Crystals of space group I-42d: minimum optical phonon frequency and density

Listed here are 8 crystals of space group I-42d, each with its minimum optical phonon frequency and density as calculated in the unnamed code at the HSE06 level.

| crystal | min. optical phonon at Γ (cm⁻¹) | density (g/cm³) |
|---|---|---|
| GePbP2 | 46 | 6.0 |
| CuBSe2 | 75 | 5.7 |
| ZnGeSb2 | 55 | 5.5 |
| AlCuTe2 | 59 | 5.2 |
| AlCuSe2 | 63 | 4.7 |
| MgGeAs2 | 76 | 4.1 |
| MgSiAs2 | 84 | 3.6 |
| AlCuS2 | 79 | 3.4 |

Looking at the density, the values span from 3.4 g/cm³ for AlCuS2 to 6.0 g/cm³ for GePbP2. Sorting the table by minimum optical phonon frequency shows the density mostly falling, so crystals with a higher minimum optical phonon frequency usually have a lower density.

One exception to this is CuBSe2, which has a higher minimum optical phonon frequency than AlCuTe2 (75 cm⁻¹ against 59 cm⁻¹), yet its density of 5.7 g/cm³ is higher than the 5.2 g/cm³ of AlCuTe2. A clean trend appears in the series AlCuS2 3.4 g/cm³, AlCuSe2 4.7 g/cm³, AlCuTe2 5.2 g/cm³: as one element is exchanged for the next one down its group, the density goes up at each step.